Computed values of band gaps for crystals that contain oxygen

Calculations with HSE06@PBE in GPAW 26.7.0 were carried out for 8 crystals that contain oxygen, and the resulting band gaps are tabulated below. The crystal structures had been relaxed with r2SCAN before these calculations were made. The column of mean atomic masses was derived from the formulas, not from the calculations.

| crystal | structure | band gap (eV) | mean atomic mass (u) |
|---|---|---|---|
| TaIrO4 | P2_1/c | 1.712 | 73 |
| ZrHfSn2O6 | Pmm2 | 2.197 | 60 |
| TaRhO4 | I4_1md | 2.662 | 58 |
| GaInO3 | R-3 | 3.283 | 47 |
| LuNbO4 | Cmmm | 4.291 | 55 |
| Cs3TaO8 | I-42m | 5.412 | 59 |
| K2TaNbO6 | C2 | 5.829 | 45 |
| Y2O3 | R-3c | 6.127 | 45 |

The mean atomic mass and the band gap are seen to move in opposite directions in most cases, so that crystals with a higher mean atomic mass tend to show a smaller band gap. Exceptions do occur. For Cs3TaO8, a mean atomic mass of 59 u is found together with a band gap of 5.412 eV, and for GaInO3, a mean atomic mass of 47 u together with a band gap of 3.283 eV. Thus Cs3TaO8 has the higher mean atomic mass, but its band gap is larger. If TaRhO4 is compared with Cs3TaO8, the values of mean atomic mass, 58 u and 59 u, are seen to be close, while those of band gap, 2.662 eV and 5.412 eV, are not. The band gap ranges from 1.712 eV for TaIrO4 to 6.127 eV for Y2O3.